This entry lists 11 films that contain sulfur together with their mean nearest-neighbour distance and band gap, which I obtained from PBEsol calculations in VASP.

```
crystal            crystal structure                     film  mean nearest-neighbour distance (Å)  band gap (eV)
Na2S(001)                       Pnma                   16.6 Å                                2.728          1.911
KNa2SbS4(001)                  I-42m                    3.9 Å                                2.585          2.408
CaMgS2(11-20)                   R-3m                    5.7 Å                                2.580          1.476
BaZrS3(100)                     Pnma                    3.5 Å                                2.566          0.657
RbKS3(100)                    Cmc2_1                   11.0 Å                                2.510          1.421
CdHgSeS(11-20)                  P3m1                    6.4 Å                                2.507          1.518
CdS(110)                 zinc blende                   10.3 Å                                2.484          1.547
Mg3HgTe2S2(11-20)               P3m1                    4.3 Å                                2.478          2.609
MnS(001)                           –  12 Å, Mn at the surface                                2.437          0.000
AgAuS(100)                      Cmcm                    8.9 Å                                2.413          1.073
MgZnSeS(11-20)                  P3m1                    6.0 Å                                2.353          2.708
```

There is no clear tendency linking the mean nearest-neighbour distance to the band gap among these crystals. In this set the mean nearest-neighbour distance is smallest for MgZnSeS(11-20) (2.353 Å) and largest for Na2S(001) (2.728 Å).